# Table of effective hole mass, formation energy and band gap for crystals that contain zirconium

The table covers 18 crystals that contain zirconium. Their effective hole mass, formation energy and band gap were not measured but calculated, using r2SCAN+D3(BJ) as implemented in VASP. The mean atomic mass in the table was not a result of the calculations but followed from the formula.

```
crystal,structure,hole mass (mₑ),formation energy (eV/atom),mean atomic mass (u),band gap (eV)
ZrI4,P2/c,0.73,-1.36,119.8,2.101
ZrHf4Se10,C2/m,0.55,-1.57,106.3,0.753
ZrPbBr6,P312,1.72,-1.61,97.2,2.925
ZrHf2Te2S4,C2/m,0.32,-1.58,92.4,0.609
ZrSn3Se8,P-3m1,0.35,-0.67,89.9,0.409
ZrHfSe3S,C2/m,0.28,-1.65,89.8,0.610
ZrHf2Se3S3,P3m1,0.28,-1.73,86.8,0.508
Zr2HfSe3S3,P3m1,0.33,-1.72,77.1,0.914
ZrSn2Se3S3,Cm,0.43,-0.87,73.5,0.651
ZrHfSn4Se4S8,Cm,0.36,-0.93,73.2,0.922
Zr2Hf3S10,C2/m,0.79,-1.88,69.2,1.228
Zr3TiSe4S4,Cm,0.29,-1.63,63.8,0.525
ZrHf2TiS8,P2/m,0.71,-1.80,62.7,0.794
ZrTiSe2S2,P3m1,0.21,-1.56,60.2,0.336
ZrSn3S8,C2/m,0.74,-0.87,58.7,0.852
ZrHfTi2S8,P2/m,0.67,-1.70,51.8,0.545
ZrS2,CdI2 type,0.79,-1.87,51.8,1.166
ZrTi2S6,P-3m1,0.61,-1.64,42.1,0.395
```

The largest effective hole mass in the table belonged to ZrPbBr6 (1.72 mₑ), the smallest to ZrTiSe2S2 (0.21 mₑ). In most pairs of crystals, the one with the larger effective hole mass also had the larger band gap. Not every pair followed it. ZrHfTi2S8 had a larger effective hole mass than Zr2HfSe3S3 (0.67 mₑ against 0.33 mₑ), but a band gap of 0.545 eV, which was smaller than the 0.914 eV of Zr2HfSe3S3. Although ZrI4 and ZrSn3S8 were close in effective hole mass, at 0.73 mₑ and 0.74 mₑ, their band gaps of 2.101 eV and 0.852 eV were clearly apart.